### Table of effective hole mass and volume per atom for crystals that contain gallium

Calculations with r2SCAN, run in VASP, provide the effective hole mass and volume per atom of the 11 crystals that contain gallium below. The mean atomic mass does not come from the calculations. It follows from the formula.

```
crystal       structure  hole mass (mₑ)  volume per atom (Å³)  mean atomic mass (u)
Y6Sc4GaInN12       C2/m            0.46                13.201                  44.4
Ga5InN6              Cm            0.46                12.079                  45.6
Al4GaP4N           Imm2            0.45                18.222                  31.6
Al2Ga3Sb5            C2            0.12                29.163                  87.2
Cs2AlGaS4            C2            2.08                31.363                  61.3
Ga3In5Te8            C2            0.28                31.986                 112.8
ZnGa2S4             I-4            0.49                20.897                  47.6
Sc2GaIn2N5          R3m            0.47                11.548                  45.9
AlGaB4N6             Pm            0.78                 7.524                  18.7
GaTl3S4            I422            0.51                25.460                 101.4
YSc4GaN6           P2/m            0.40                11.742                  35.2
```

No clear pattern connects the volumes per atom in this table with the effective hole masses.

The calculations leave open whether all of these crystals can be made, and some of them exist only on paper.